## Computed values of minimum direct gaps for crystals of space group R3m

This table presents the minimum direct gaps of 13 crystals of space group R3m. The values were computed with LDA using GPAW 26.7.0. The underlying structures are those obtained from an earlier relaxation with r2SCAN. The mean atomic mass is not a result of the calculations but follows directly from the chemical formula.

```
crystal         mean atomic mass (u)  minimum direct gap (eV)
ScInO3                         41.55                      2.2
CsYBr2Cl2                      75.42                      3.9
GeTe                          100.11                      0.8
ZrSi3GeSnN8                    34.21                      1.0
Cs3RbLi2In2I12                112.53                      0.9
TiSnPb2O6                      67.70                      2.6
RbYBr2Cl2                      67.51                      4.0
Zn2SeS                         60.45                      1.3
ZrSiC2                         35.83                      1.0
KYBr2Cl2                       59.79                      4.0
NaYBr2Cl2                      57.10                      3.6
ScBiO3                         60.39                      1.4
TlGeI3                        131.54                      1.0
```

Within this set, the mean atomic mass does not follow the minimum direct gap in any recognizable way.